Crystals that contain selenium and their transverse speed of sound, longitudinal speed of sound and minimum optical phonon frequency

The table below lists transverse speed of sound, longitudinal speed of sound and minimum optical phonon frequency for 12 crystals that contain selenium. All values were calculated with SevenNet-0 in SevenNet.

```
crystal	structure	transverse speed of sound (km/s)	longitudinal speed of sound (km/s)	min. optical phonon at Γ (cm⁻¹)
Zn2TeSe	P4/mmm	2.035	3.913	-93
Zn2PbTe2Se	Cm	1.166	2.523	14
Hg5Te3Se2	Cm	1.041	2.490	15
Zr3TiSe8	Amm2	1.421	2.588	29
Mg6ZnSe7	R-3m	2.504	4.889	30
PtSnSeS3	Ima2	1.543	2.791	34
ZrHf3Se8	Pmm2	1.525	4.020	51
LiMn2Se4	spinel	1.536	3.150	52
SrEuSe2	P4/mmm	2.079	3.688	54
Al3CuAs2Se2	P-4m2	2.579	5.011	56
Al2GeSe	I-42d	2.192	4.455	77
La4SeSO4	P2/m	2.657	4.929	83
```

For minimum optical phonon frequency, La4SeSO4 is at the top with 83 cm⁻¹. Zn2TeSe is at the bottom with −93 cm⁻¹. Crystals with a higher transverse speed of sound mostly have a higher minimum optical phonon frequency as well. It is a tendency, not a strict rule.

Against this, Zn2TeSe has a higher transverse speed of sound than Zr3TiSe8 (2.035 km/s against 1.421 km/s). Its minimum optical phonon frequency, −93 cm⁻¹, is lower than that of Zr3TiSe8, 29 cm⁻¹. The mean minimum optical phonon frequency is −21 cm⁻¹ for the 3 crystals that contain tellurium. It is 52 cm⁻¹ for all others.

The phonon frequencies are listed in the table. Imaginary frequencies appear there with a negative sign. A structure with such a frequency is not stable in this form. One limit applies to the whole list. The calculations do not show whether the crystals can be made, and some are only on paper.